Table entries give the band gaps for 13 crystals that contain germanium. These values come from r2SCAN calculations carried out in the unnamed plane-wave code. The crystal structures had been relaxed with rVV10 before these calculations. The mean atomic mass is determined by the formula and does not depend on the calculations.

```
crystal     structure  band gap (eV)  mean atomic mass (u)
GeSnSe2        Pmc2_1           0.96                  87.3
MgHfGe2O5        P3m1           1.15                  47.6
GeSnTe2        Pmc2_1           0.42                 111.6
MgSiGe2O5        P3m1           0.34                  30.8
Ga2GeTe4          R3m           0.00                 103.2
GeSnSb4Te8       R-3m           0.35                 121.4
Nb3GeSnC3        P3m1           0.00                  63.3
GaGe2BiTe5       P3m1           0.00                 118.0
GeBi2Te2S2        R3m           0.18                 115.7
GeSb2Se4         R-3m           0.00                  90.3
GaGeSbTe4         R3m           0.00                 110.6
Si2GeC             Cm           0.00                  35.2
GeSnO2         P4/nmm           1.28                  55.8
```

The mean band gap is 0.92 eV for the 3 crystals that contain oxygen. It is 0.19 eV for all other crystals in the table. Knowing the mean atomic mass of a crystal in this table says little about its band gap.